# Calculated gap between filled and empty levels and substitution energy for nitrogen-doped crystals that contain oxygen

Below you find the gap between filled and empty levels and substitution energy of 11 nitrogen-doped crystals that contain oxygen. None of these values were measured. They were calculated with PBEsol in VASP.

| crystal | crystal structure | defect | gap between filled and empty levels (eV) | substitution energy (eV) |
|---|---|---|---|---|
| SrTiO3 | cubic perovskite | N-doped, cell of 40 atoms | 0.0 | 5.32 |
| K2TaSbO6 | Fm-3m | N-doped, cell of 40 atoms | 0.0 | 5.08 |
| InCu7O4 | C2/m | N-doped, cell of 36 atoms | 0.0 | 2.17 |
| Cu2O | P4_2/nnm | N-doped, +0.8% biaxial strain in the (001) plane, cell of 24 atoms | 0.0 | 2.35 |
| ThO2 | I4/mmm | N-doped, −2% biaxial strain in the (001) plane, cell of 24 atoms | 0.0 | 5.76 |
| Ba2ZrTiO6 | P4mm | N-doped, cell of 40 atoms | 0.0 | 5.32 |
| Ba3ZrSn2O9 | P4/mmm | N-doped, cell of 30 atoms | 0.0 | 5.04 |
| MgVO3 | Cmcm | N-doped, cell of 40 atoms | 0.1 | 3.16 |
| RbNaH2O2 | Pm | N-doped, cell of 36 atoms | 0.7 | 4.91 |
| MgTiO3 | C2/m | N-doped, cell of 30 atoms | 0.7 | 5.50 |
| GeO2 | Pbcn | N-doped, cell of 24 atoms | 1.2 | 4.19 |

Let us start with the substitution energy. N-doped ThO2 has the highest substitution energy in the table, at 5.76 eV. N-doped InCu7O4 has the lowest, at 2.17 eV. Sorting the crystals by gap between filled and empty levels does not sort them by substitution energy. No clear link between the two appears here. Now split the table into two groups. 3 crystals contain titanium. Their mean substitution energy is 5.38 eV. The remaining crystals have a mean substitution energy of 4.08 eV.

The defect energies are for atoms exchanged with the pure elements. All of the defects are neutral.